# Crystals of three elements compared by Grüneisen parameter and elastic constant C33

The table below lists the Grüneisen parameter and elastic constant C33 of 18 crystals of three elements, all calculated with PBEsol in VASP 6.6.1.

\begin{tabular}{lrrr}
\hline
crystal & structure & Grüneisen parameter at 300 K & C33 (GPa) \\
\hline
BaIF & P4/nmm & 1.7 & 34.89 \\
LiAlTe2 & I-42d & 0.6 & 40.64 \\
NaReO4 & I4\_1/a & 1.6 & 51.16 \\
KAgF4 & I4/mcm & 1.2 & 51.83 \\
RbLaSe2 & R-3m & 1.4 & 52.59 \\
YTlTe2 & R-3m & 1.6 & 59.69 \\
KYSe2 & R-3m & 1.4 & 64.09 \\
NaScS2 & R-3m & 1.4 & 86.13 \\
Al3InSb4 & R3m & 0.5 & 96.66 \\
LaAlGe & I4\_1md & 1.6 & 170.93 \\
MgZnO2 & P3m1 & 0.6 & 175.39 \\
ZrSiS & P4/nmm & 1.5 & 234.14 \\
Al2GaN3 & I-4m2 & 0.8 & 277.10 \\
CuBO2 & I-42d & 1.9 & 315.34 \\
LuPO4 & I4\_1/amd & 0.9 & 381.83 \\
TaSiC2 & P3m1 & 0.6 & 393.17 \\
CuRhO2 & R-3m & 0.8 & 418.37 \\
TaMoN & P4/nmm & 1.8 & 561.00 \\
\hline
\end{tabular}

We looked for a link between the Grüneisen parameter and the elastic constant C33 in this table and found none that is clear.